# Computed Drude plasma energy, product of resistivity and mean free path, density of states near the Fermi level and Fermi velocity for a set of elemental crystals

Calculated Drude plasma energy, product of resistivity and mean free path, density of states near the Fermi level and Fermi velocity are given below for 13 elemental crystals. All values were obtained with PW91 using FLEUR MaX-R8.1. All structures used here had previously been relaxed with PBEsol.

| crystal | structure | Drude plasma energy (eV) | resistivity × mean free path (×10⁻¹⁶ Ω m²) | DOS within 0.2 eV of the Fermi level (states/eV per atom) | mean Fermi velocity (×10⁵ m/s) |
|---|---|---|---|---|---|
| Sr | bcc | 2.578 | 30.367 | 1.128 | 2.9 |
| Pd | fcc | 7.422 | 4.160 | 2.115 | 2.9 |
| Pt | fcc | 8.868 | 3.483 | 1.783 | 4.4 |
| Zr | fcc | 6.890 | 5.680 | 1.428 | 5.1 |
| Nb | bcc | 9.411 | 3.835 | 1.504 | 5.7 |
| Ta | bcc | 9.121 | 4.109 | 1.315 | 6.1 |
| Rh | fcc | 10.250 | 3.199 | 1.286 | 6.2 |
| Mo | bcc | 8.909 | 5.780 | 0.630 | 8.0 |
| W | bcc | 7.879 | 7.783 | 0.460 | 8.2 |
| K | bcc | 4.223 | 21.820 | 0.736 | 8.4 |
| Li | bcc | 6.719 | 9.443 | 0.479 | 8.4 |
| Au | fcc | 8.988 | 8.347 | 0.285 | 13.4 |
| Ag | fcc | 9.259 | 8.313 | 0.262 | 14.3 |

The largest product of resistivity and mean free path here belongs to Sr (30.367 ×10⁻¹⁶ Ω m²), and the smallest to Rh (3.199 ×10⁻¹⁶ Ω m²). Crystals with a larger product of resistivity and mean free path generally have a lower Drude plasma energy, though not without exception. Au does not follow this pattern: its product of resistivity and mean free path is larger than that of Pd (8.347 ×10⁻¹⁶ Ω m² against 4.160 ×10⁻¹⁶ Ω m²), yet its Drude plasma energy is higher (8.988 eV against 7.422 eV).